**Calculated values of volume per atom, minimum optical phonon frequency and density: crystals that contain nitrogen**

Calculated volume per atom, minimum optical phonon frequency and density are given below for 7 crystals that contain nitrogen. All values were obtained with SevenNet-0+D3(BJ) using SevenNet.

```
crystal   structure  volume per atom (Å³)  min. optical phonon at Γ (cm⁻¹)  density (g/cm³)
Ge3N4         I-43d                  11.3                              132              5.7
ScGaN2         R-3m                  10.4                              134              5.7
ZrRuN2         R-3m                  10.6                             -168              8.6
YSc2AlN4      I-4m2                  11.6                             -190              4.7
Zr3N4         I-43d                  16.2                               87              4.8
Ca2NF         P-3m1                  15.5                               48              3.0
Sc3AlN4       P-43m                  13.3                              212              3.4
```

Of the crystals listed, Zr3N4 has the largest volume per atom (16.2 Å³) and ScGaN2 the smallest (10.4 Å³). The volume per atom and the density tend to move in opposite directions across the table. Zr3N4 and Sc3AlN4 run against this trend. The density of Zr3N4 is higher (4.8 g/cm³ versus 3.4 g/cm³), while its volume per atom is larger (16.2 Å³ versus 13.3 Å³). The mean atomic mass of Zr3N4 is 47 u, compared with 27 u for Sc3AlN4. Since density is mean atomic mass divided by volume per atom, this is why Zr3N4 is the denser crystal even though each of its atoms takes up more room. Convention used here: a negative phonon frequency is an imaginary one. A structure with such a frequency is not stable in this form.